**Calculated defect formation energy, maximum shift of a host atom and outward shift of the neighbours for point defects in crystals that contain tin**

For 8 point defects in crystals that contain tin, the defect formation energy, maximum shift of a host atom and outward shift of the neighbours were calculated with PET-OMat-S, using UPET. The results are given in the following table.

```
crystal     crystal structure                                                       defect  defect formation energy (eV)  max. shift of a host atom (Å)  mean outward shift of neighbours (Å)
Zn2GeSnO6                  R3                                 Sn vacancy, cell of 39 atoms                           8.7                            0.5                                  0.14
CdSnAs2                 P-4m2                                 Sn vacancy, cell of 31 atoms                           3.0                            0.4                                 -0.41
CdCu2SnSe4              I-42m                                 Sn vacancy, cell of 31 atoms                           2.8                            0.3                                 -0.21
Mg2SnPbSe4               Pmm2                   Se vacancy (site 3 of 4), cell of 31 atoms                           2.4                            0.4                                 -0.06
GeSn2Te2S                P3m1            Te-on-Sn antisite (3-fold site), cell of 24 atoms                           1.3                            0.4                                  0.36
AuSn                NiAs type                                 Sn vacancy, cell of 31 atoms                           1.0                            0.1                                  0.03
Sn4PbTe5               I4/mmm                   Sn vacancy (site 2 of 2), cell of 29 atoms                           0.9                            0.2                                  0.05
Si5Sn3                     P1  Si-on-Sn antisite (next to 1 Si and 3 Sn), cell of 32 atoms                           0.2                            0.2                                 -0.19
```

A larger maximum shift of a host atom mostly goes together with a higher defect formation energy in this table. One departure from this concerns the Te-on-Sn antisite in GeSn2Te2S and the Sn vacancy in CdCu2SnSe4. Although the maximum shift of a host atom of the Te-on-Sn antisite in GeSn2Te2S is larger, at 0.4 Å against 0.3 Å, its defect formation energy is lower, at 1.3 eV against 2.8 eV. Of all entries, the Sn vacancy in Zn2GeSnO6 has the largest maximum shift of a host atom (0.5 Å) and the Sn vacancy in AuSn the smallest (0.1 Å). The defects considered carry no charge, and the pure elements serve as the reference for added or removed atoms.